**Table of Fermi velocity and net spin moment per atom for crystals of space group Pmmm**

For 8 crystals of space group Pmmm I calculated the Fermi velocity and net spin moment per atom with revPBE, running the calculations in SIESTA 5.4.2. The table lists the results. Before these calculations, the crystal structures were relaxed with PBEsol.

| crystal | mean Fermi velocity (×10⁵ m/s) | net moment per atom (μB) |
|---|---|---|
| Mn2PdPt | 6.3 | 2.20 |
| Fe2PdPt | 4.6 | 1.64 |
| MnFeNiPt | 2.8 | 1.57 |
| Co2PdPt | 3.1 | 1.13 |
| CoNiPt2 | 3.3 | 0.83 |
| CoCuPt2 | 3.5 | 0.66 |
| AlCo2Pt | 2.3 | 0.65 |
| Ni2PdPt | 2.6 | 0.54 |

In this table Mn2PdPt reaches the highest Fermi velocity, 6.3 ×10⁵ m/s, while AlCo2Pt has the lowest Fermi velocity, 2.3 ×10⁵ m/s. On the whole, a larger net spin moment per atom goes with a higher Fermi velocity in this table.

MnFeNiPt has a larger net spin moment per atom than CoCuPt2 (1.57 μB against 0.66 μB), yet its Fermi velocity is lower (2.8 ×10⁵ m/s against 3.5 ×10⁵ m/s). The 4 crystals that contain palladium have a mean Fermi velocity of 4.2 ×10⁵ m/s, the others one of 3.0 ×10⁵ m/s.